Computed maximum zone-centre phonon frequency without LO shift and band gap of selected crystals of four elements

Using GPAW at the PBEsol level, we calculated the maximum zone-centre phonon frequency without LO shift and band gap of 6 crystals of four elements. The values are listed below.

```
crystal    structure  max. phonon at Γ, no LO shift (cm⁻¹)  band gap (eV)
Al4Sb2AsP       Pmm2                                 386.9           0.60
MgZnPI          P3m1                                 391.6           0.77
AlTlAsP       Pmn2_1                                 407.7           0.00
RbYSeO          Pmm2                                 414.4           0.75
AlGaCu2S4        I-4                                 430.6           1.16
Na2ScAuF6      Fm-3m                                 561.5           0.88
```

- Crystals with a larger band gap tend to have a higher maximum zone-centre phonon frequency without LO shift as well, although the trend is not perfect.
- Al4Sb2AsP and AlTlAsP go against this tendency. The band gap is larger for Al4Sb2AsP (0.60 eV) than for AlTlAsP (0.00 eV), whereas the maximum zone-centre phonon frequency without LO shift of Al4Sb2AsP, 386.9 cm⁻¹, is lower than that of AlTlAsP, 407.7 cm⁻¹.
- The 3 crystals that contain phosphorus have a mean band gap of 0.46 eV, compared with 0.93 eV for the others.
- AlGaCu2S4 has the largest band gap in the table, at 1.16 eV, whereas the smallest band gap belongs to AlTlAsP, at 0.00 eV.